Crystals of three elements: net spin moment per atom, formation energy and volume per atom

Using PBE in VASP 6.6.1, we calculated the net spin moment per atom, formation energy and volume per atom of 17 crystals of three elements, and the results are listed below. For mean atomic mass, the formula is all that is needed, so this column is not a calculated property.

```
crystal              net moment per atom (μB)  mean atomic mass (u)  formation energy (eV/atom)  volume per atom (Å³)
V3Al9Sn (P6_3/mmc)                       0.00                  39.6                       -0.04                 16.68
Ta5NiSb9 (P4/n)                          0.00                 137.3                       -0.01                 21.25
CrFeC2 (P-6m2)                           0.52                  33.0                        0.25                  9.64
Zr2CoGe4 (Cmcm)                          0.00                  76.0                       -0.58                 17.21
Mg2MnCo (P6_3cm)                         1.04                  40.6                        0.17                 16.09
Hf2V3Ru (P6_3/mmc)                       0.00                 101.8                       -0.30                 16.32
V6Be15Ni8 (Fm-3m)                        0.00                  31.4                       -0.32                  9.59
V5GaC2 (I4/mcm)                          0.00                  43.6                       -0.38                 11.13
Co3AuSb8 (R-3)                           0.00                 112.3                       -0.11                 21.61
SrNi9P5 (P6_3/mmc)                       0.00                  51.4                       -0.67                 13.15
Hf2Al3Co (P6_3/mmc)                      0.21                  82.8                       -0.49                 16.25
CeVO4 (I4_1/amd)                         0.17                  42.5                       -3.01                 14.66
Lu3Cr2Si3 (Cmcm)                         0.55                  89.1                       -0.54                 18.47
BaMn3Sn6 (Cmcm)                          0.24                 101.4                       -0.12                 23.88
Ti5MnSb2 (I4/mcm)                        0.06                  67.2                       -0.41                 17.70
CoNiPt (I4mm)                            0.94                 104.2                       -0.05                 12.66
TaRuO4 (Cmmm)                            0.16                  57.7                       -1.91                 11.53
```

On the whole, mean atomic mass and volume per atom go together here: where the mean atomic mass is higher, the volume per atom is usually larger too. Counterexample: CoNiPt, mean atomic mass 104.2 u, volume per atom 12.66 Å³, against V3Al9Sn, mean atomic mass 39.6 u, volume per atom 16.68 Å³. The mean atomic mass is higher for CoNiPt, the volume per atom smaller. Of the crystals listed, 3 contain antimony. Their mean volume per atom is 20.19 Å³, while the others have a mean of 14.80 Å³.